**Gap between filled and empty levels, outward shift of the neighbours and maximum shift of a host atom of point defects in crystals that contain zinc**

I used CP2K with LDA to calculate the gap between filled and empty levels, outward shift of the neighbours and maximum shift of a host atom of 7 point defects in crystals that contain zinc, and the table lists the results.

```
crystal	crystal structure	defect	gap between filled and empty levels (eV)	mean outward shift of neighbours (Å)	max. shift of a host atom (Å)
Zn2SeS	P-4m2	S-on-Se antisite, cell of 32 atoms	1.543	-0.09	0.09
ZnHg2Te2S	Imm2	Zn vacancy, cell of 29 atoms	0.000	-0.06	0.35
ZnCdTe2	P3m1	Zn vacancy, cell of 35 atoms	0.000	-0.15	0.35
MgZnF4	Cmmm	Mg-on-Zn antisite, cell of 24 atoms	4.870	-0.02	0.03
MgZn2S3	P3m1	Zn vacancy (site 2 of 2), cell of 23 atoms	0.000	-0.05	0.21
ZnCdSeS	R3m	Zn-on-Cd antisite, cell of 28 atoms	0.985	-0.16	0.18
Zn2HgTe2Se	Cm	Hg-on-Se antisite, +4.5% biaxial strain in the (10-10) plane, cell of 24 atoms	0.231	0.12	0.37
```

Where one crystal has a larger gap between filled and empty levels than another, its maximum shift of a host atom is in most cases smaller. The tendency does not hold for the Hg-on-Se antisite in Zn2HgTe2Se and the Zn vacancy in MgZn2S3. The gap between filled and empty levels is 0.231 eV for the Hg-on-Se antisite in Zn2HgTe2Se and 0.000 eV for the Zn vacancy in MgZn2S3, so it is larger for the Hg-on-Se antisite in Zn2HgTe2Se, whereas the maximum shift of a host atom of the Hg-on-Se antisite in Zn2HgTe2Se (0.37 Å) is larger than that of the Zn vacancy in MgZn2S3 (0.21 Å). Crystals that contain tellurium, of which there are 3, average 0.077 eV in gap between filled and empty levels, while the others average 1.849 eV.